Calculated band gaps of crystals of space group P-4m2

Using GPAW 26.7.0, we computed the band gaps of 7 crystals of space group P-4m2 at the SCAN level. The results are listed in the table. The crystal structures used in these calculations had been relaxed beforehand with PBE. The mean atomic mass listed in the table is not a calculated quantity but follows directly from the chemical formula.

| crystal | mean atomic mass (u) | band gap (eV) |
|---|---|---|
| Ga2SbAs | 84.0 | 0.0 |
| HfTi3O8 | 37.5 | 2.5 |
| In2SbAs | 106.6 | 0.0 |
| Al2SbAs | 62.7 | 1.4 |
| ZrHf2TiO8 | 52.0 | 2.7 |
| Na4Tl3Ag | 101.6 | 0.0 |
| CdZnS2 | 60.5 | 1.7 |

The band gap and the mean atomic mass are inversely correlated: where the band gap is larger, the mean atomic mass is usually lower. Comparing ZrHf2TiO8 and HfTi3O8 shows a deviation from this behaviour, since ZrHf2TiO8 combines a larger band gap (2.7 eV against 2.5 eV) with a mean atomic mass that is higher (52.0 u against 37.5 u).